The table lists maximum atomic spin moment and gap between filled and empty levels for 7 point defects in crystals that contain selenium, all calculated at the B3LYP level with VASP. Relaxation of the structures was done separately, with PBE+D3(BJ), before the runs listed here.

| crystal | crystal structure | defect | max. spin moment of an atom (μB) | gap between filled and empty levels (eV) |
|---|---|---|---|---|
| Mo2TeSe3 | P3m1 | Br-doped, cell of 24 atoms | 0.356 | 0.000 |
| ScSbTe2Se | Cm | Ge-doped, cell of 30 atoms | 0.083 | 0.513 |
| K4SrSe2F2 | P4/mmm | 12.5% Sb | 0.309 | 1.577 |
| InSbTeSe2 | R3m | Se-on-Sb antisite, cell of 35 atoms | 0.191 | 0.807 |
| Sb2Se3 | Pnma | 12.5% Ti | 0.911 | 0.802 |
| Sn2SeS3 | P3m1 | P-doped, cell of 24 atoms | 0.229 | 0.744 |
| HfSe2 | CdI2 type | Nb-doped, cell of 27 atoms | 0.568 | 0.899 |

No clear relation between maximum atomic spin moment and gap between filled and empty levels shows up in this table. Splitting the table, the 3 crystals that contain tellurium give a mean maximum atomic spin moment of 0.210 μB, and the remaining ones 0.504 μB. Between Ge-doped ScSbTe2Se (0.083 μB) and Sb2Se3 with 12.5% Ti (0.911 μB) lies the whole spread of maximum atomic spin moment in this table.